### Maximum gap near the Fermi level and change in volume per atom of point defects in crystals that contain gallium

For 9 point defects in crystals that contain gallium, the table reports the maximum gap near the Fermi level and change in volume per atom, computed at the PBEsol level in GPAW.

| crystal | crystal structure | defect | max. gap near the Fermi level (eV) | change in volume (%) |
|---|---|---|---|---|
| Al2GaAs3 | P3m1 | Te-doped, cell of 24 atoms | 1.00 | 2.6 |
| LiGaSe2 | P-4m2 | Na-doped, cell of 32 atoms | 1.15 | 2.2 |
| Ga3InP4 | P-43m | 25% Si | 0.59 | 2.0 |
| GaP | zinc blende | 12.5% Ge | 0.92 | 1.5 |
| GaAlSb2 | P-4m2 | Bi-doped, cell of 32 atoms | 0.36 | 0.6 |
| Ga3AlAs4 | Pmm2 | 8.33% Si | 0.68 | 0.2 |
| Ga2CS | R3m | Zn-doped, cell of 28 atoms | 0.73 | -0.2 |
| GaAs | zinc blende | 25% Si | 0.59 | -0.6 |
| GaSb | zinc blende | Si-doped, cell of 32 atoms | 0.20 | -1.7 |

The maximum gap near the Fermi level and the change in volume per atom broadly increase together: where the maximum gap near the Fermi level is larger, the change in volume per atom is usually larger. Zn-doped Ga2CS and Ga3InP4 with 25% Si run against the tendency: with a maximum gap near the Fermi level of 0.73 eV against 0.59 eV, Zn-doped Ga2CS has the larger maximum gap near the Fermi level, whereas its change in volume per atom, -0.2 % against 2.0 %, is smaller. The maximum gap near the Fermi level ranges from 0.20 eV for Si-doped GaSb to 1.15 eV for Na-doped LiGaSe2.